### Results for crystals that contain iridium: density and mean nearest-neighbour distance

We calculate density and mean nearest-neighbour distance for 15 crystals that contain iridium with PBEsol, running VASP 6.6.1, and list the results below. The mean atomic mass follows from the formula of each crystal and is no output of the calculations.

```
crystal	density (g/cm³)	mean atomic mass (u)	mean nearest-neighbour distance (Å)
AgIr3 (Cmmm)	19.499	171	2.712
RhIr (Pmmm)	17.772	148	2.682
Ir2W (cubic Laves)	20.646	189	2.674
CoIr3 (Cu3Au type)	20.037	159	2.651
AlCd3Ir3As (Pmm2)	12.173	127	2.627
LaIr2Si2 (P4/nmm)	11.124	116	2.583
Al3Cu2Ir (P4/mmm)	8.464	67	2.566
Al4CuIr (Cmmm)	6.104	61	2.526
Fe2Ni4Ir3 (Imm2)	14.346	103	2.508
AlIr (NiAs type)	11.744	110	2.494
GdIrSi3 (I4mm)	8.495	87	2.483
Nb3Ir4WSi4 (Pm)	12.852	112	2.465
IrAs3 (Im-3)	9.039	104	2.445
Co2IrRuSi8 (Pmmm)	6.432	53	2.322
IrRuMo2O8 (P2/m)	7.878	51	1.951
```

The table shows the mean nearest-neighbour distance mostly following the mean atomic mass: higher mean atomic mass, larger mean nearest-neighbour distance. Compare Nb3Ir4WSi4 with Al3Cu2Ir: the mean atomic mass of Nb3Ir4WSi4 is higher (112 u against 67 u), and still its mean nearest-neighbour distance is smaller, at 2.465 Å against 2.566 Å.